**A table of band gap and effective hole mass for crystals that contain phosphorus**

This table gives calculated band gap and effective hole mass for 12 crystals that contain phosphorus. The calculations used PBEsol+D3(BJ) and were run in GPAW. The crystal structures were relaxed beforehand with PBEsol. The mean atomic mass comes straight from the formula, not from the calculations.

| crystal | structure | mean atomic mass (u) | band gap (eV) | hole mass (mₑ) |
|---|---|---|---|---|
| Al4In6SbAs8P | P1 | 77.45 | 0.409 | 0.09 |
| Al3P2N | Cmc2_1 | 26.15 | 1.797 | 0.60 |
| GaP | zinc blende | 50.35 | 1.535 | 0.21 |
| B4Sb3P | P-43m | 54.94 | 0.769 | 0.35 |
| Al3SbAsP | Imm2 | 51.43 | 1.007 | 0.24 |
| AlGa2In2As4P | Cm | 72.67 | 0.454 | 0.09 |
| Al3GaAsP3 | Cm | 39.81 | 1.321 | 0.27 |
| NaLaMg4P4 | P2/m | 38.30 | 0.918 | 0.36 |
| Al2In3As4P | Cm | 72.91 | 0.554 | 0.11 |
| AlGa2In2As2P3 | Cm | 63.88 | 0.873 | 0.16 |
| AlGa2In2As3P2 | Cm | 68.28 | 0.616 | 0.12 |
| Na6AsPSe4S4 | P1 | 43.00 | 0.970 | 0.84 |

The 5 crystals that contain indium have a mean effective hole mass of 0.11 mₑ, the rest one of 0.41 mₑ. Crystals with a larger effective hole mass tend to have a lower mean atomic mass. B4Sb3P and GaP go against this. B4Sb3P has the larger effective hole mass (0.35 mₑ against 0.21 mₑ), yet its mean atomic mass is higher (54.94 u against 50.35 u).

Expect PBEsol+D3(BJ) band gaps to be on the small side compared with measured values.